The mean nearest-neighbour distance and band gap of crystals that contain carbon

The table below lists the mean nearest-neighbour distance and band gap of 18 crystals that contain carbon. All values were calculated with rVV10 in VASP 6.6.1.

| crystal | structure | mean nearest-neighbour distance (Å) | band gap (eV) |
|---|---|---|---|
| H8C14N | C2/c | 1.17 | 1.43 |
| H9C14I | Pnma | 1.18 | 2.41 |
| H6C14SN2OF2 | P-1 | 1.25 | 0.22 |
| H11C19 | P2_1/c | 1.16 | 1.22 |
| Te2C | Pa-3 | 1.93 | 1.05 |
| Pb2Te5SeC | P3m1 | 2.94 | 0.00 |
| H3CCl | P2_1/c | 1.23 | 5.13 |
| GePb5C4 | P3m1 | 2.39 | 0.00 |
| C5F4 | P2_1/c | 1.37 | 2.90 |
| Hf2Si4C5 | R-3m | 2.00 | 0.00 |
| MgBe3C8 | Immm | 1.46 | 2.00 |
| ZrSi3Ge2C2 | P3m1 | 2.14 | 0.00 |
| TaNbC | P3m1 | 2.22 | 0.00 |
| H5C7 | P2_1 | 1.14 | 2.66 |
| Ge2Te5SeC | P3m1 | 2.80 | 0.00 |
| BeC2 | rutile | 1.42 | 1.87 |
| Si4GeC3 | P3m1 | 1.97 | 0.00 |
| H2C3S2 | P2_1/c | 1.32 | 1.23 |

The mean nearest-neighbour distance ranges from 1.14 Å for H5C7 to 2.94 Å for Pb2Te5SeC. As a rule, a larger band gap goes with a smaller mean nearest-neighbour distance, though the rule need not hold for every pair. C5F4 and H11C19 form an exception. The band gap of C5F4 (2.90 eV) is larger than that of H11C19 (1.22 eV). Even so, the mean nearest-neighbour distance of C5F4 (1.37 Å) is larger than that of H11C19 (1.16 Å). The comparison of MgBe3C8 and H6C14SN2OF2 likewise runs against the tendency. MgBe3C8 has a band gap of 2.00 eV, which is larger than the 0.22 eV of H6C14SN2OF2. Its mean nearest-neighbour distance of 1.46 Å is nevertheless larger than the 1.25 Å of H6C14SN2OF2.